# Calculated electron affinity and surface energy of films with (11-20) faces

For 18 films with (11-20) faces, the electron affinity and surface energy were calculated with PBEsol, using GPAW, and are given below.

| crystal | crystal structure | film | electron affinity (eV) | surface energy (J/m²) |
|---|---|---|---|---|
| Si5Pb(11-20) | P3m1 | 8.0 Å | 4.8 | 1.062 |
| GaInTe2(11-20) | R-3m | 4.2 Å | 4.8 | 0.220 |
| GaIn2As3(11-20) | P3m1 | 6.3 Å | 4.7 | 0.596 |
| TiZnO3(11-20) | R-3 | 10.1 Å | 4.5 | 1.256 |
| CdSiP2(11-20) | R3m | 3.9 Å | 4.4 | 0.351 |
| AlInSbAs(11-20) | P3m1 | 10.8 Å | 4.1 | 0.523 |
| MgCdSe2(11-20) | R-3m | 3.9 Å | 4.1 | 0.471 |
| MgCdSeS(11-20) | R3m | 8.3 Å | 4.0 | 0.443 |
| VInC2(11-20) | R3m | 6.8 Å | 3.9 | 1.682 |
| Mg4SiGe(11-20) | R-3m | 11.2 Å | 3.8 | 0.880 |
| LiAgCl2(11-20) | R3m | 8.0 Å | 3.8 | 0.144 |
| NbSiC2(11-20) | P6_3mc | 6.4 Å | 3.7 | 1.669 |
| Zn2PI(11-20) | R3m | 4.0 Å | 3.3 | 0.292 |
| ZnTe(11-20) | wurtzite | 8.6 Å | 3.2 | 0.298 |
| SrMg2Bi2(11-20) | P-3m1 | 4.8 Å | 3.2 | 0.532 |
| CaLi4MgSi2(11-20) | R3m | 4.5 Å | 2.9 | 0.706 |
| YAlN2(11-20) | R-3m | 6.4 Å | 2.0 | 1.755 |
| SrCaF4(11-20) | R-3m | 5.9 Å | 1.0 | 0.603 |

The surface energy ranged from 0.144 J/m² for LiAgCl2(11-20) to 1.755 J/m² for YAlN2(11-20). The electron affinities did not follow the surface energies in any clear way. GaIn2As3(11-20) and SrCaF4(11-20) had nearly the same surface energy, 0.596 J/m² and 0.603 J/m², but clearly different electron affinities, 4.7 eV and 1.0 eV.